The table lists 15 crystals of three elements with their volume per atom and minimum direct gap. All values were calculated with r2SCAN in VASP.

| crystal | structure | volume per atom (Å³) | minimum direct gap (eV) |
|---|---|---|---|
| LiTaO3 | Pnma | 10.134 | 3.2 |
| TiWO5 | Pm | 11.959 | 1.9 |
| GaAgO2 | P6_3/mmc | 12.011 | 2.3 |
| HfPbO4 | P-4m2 | 12.021 | 1.2 |
| YTaO4 | P2_1/c | 13.119 | 3.2 |
| RbAlO2 | Fd-3m | 16.144 | 4.3 |
| AlGa3P4 | Pmm2 | 20.317 | 1.9 |
| TiGeO4 | P312 | 21.119 | 4.6 |
| AlB2Sb3 | I-4m2 | 21.697 | 0.4 |
| Ge4PbS5 | I4/mmm | 22.078 | 0.4 |
| CaMgSi | Pnma | 22.782 | 0.2 |
| AlIn7As8 | P-42m | 27.690 | 0.4 |
| Mg2TeSe | Pmn2_1 | 29.716 | 2.6 |
| CsAgCl2 | Cmcm | 29.995 | 3.2 |
| CsCaCl3 | cubic perovskite | 31.732 | 6.4 |

The minimum direct gap ranges from 0.2 eV for CaMgSi to 6.4 eV for CsCaCl3. Knowing the minimum direct gap of a crystal here does not help to guess its volume per atom.